### Computed density and lattice parameter a of crystals of space group P-3m1 that contain nitrogen

The values of density and lattice parameter a in the table come from PBE calculations in SIESTA 5.4.2 on 12 crystals of space group P-3m1 that contain nitrogen. The formula alone fixes the mean atomic mass, so the calculations do not affect it.

| crystal | density (g/cm³) | a (Å) | mean atomic mass (u) |
|---|---|---|---|
| Ti4V2CN | 5.0 | 2.9469 | 40 |
| Ti4Nb2CN | 5.9 | 2.9874 | 50 |
| ScIn2N3 | 6.9 | 3.3122 | 53 |
| YIn2N3 | 7.2 | 3.4247 | 60 |
| LaIn2N3 | 7.5 | 3.5479 | 68 |
| Ti4Ta2CN | 8.4 | 2.9897 | 72 |
| TaRu3N4 | 10.3 | 2.9875 | 68 |
| ZrHf2C2N | 10.7 | 3.2842 | 81 |
| Hf2TiCN2 | 10.8 | 3.1946 | 74 |
| HfRu2N3 | 11.2 | 3.2741 | 70 |
| Hf5NbN6 | 12.7 | 3.2060 | 89 |
| Hf2CN | 12.9 | 3.2038 | 96 |

- Of all entries, LaIn2N3 has the largest lattice parameter a, at 3.5479 Å, and Ti4V2CN has the smallest, at 2.9469 Å.
- In this table, the lattice parameter a and the mean atomic mass show no clear relation.
- Splitting the table, we find a mean lattice parameter a of 3.4283 Å for the 3 crystals that contain indium and of 3.1194 Å for all others.
- Going down the group in ScIn2N3 3.3122 Å, YIn2N3 3.4247 Å, LaIn2N3 3.5479 Å, the lattice parameter a increases every time.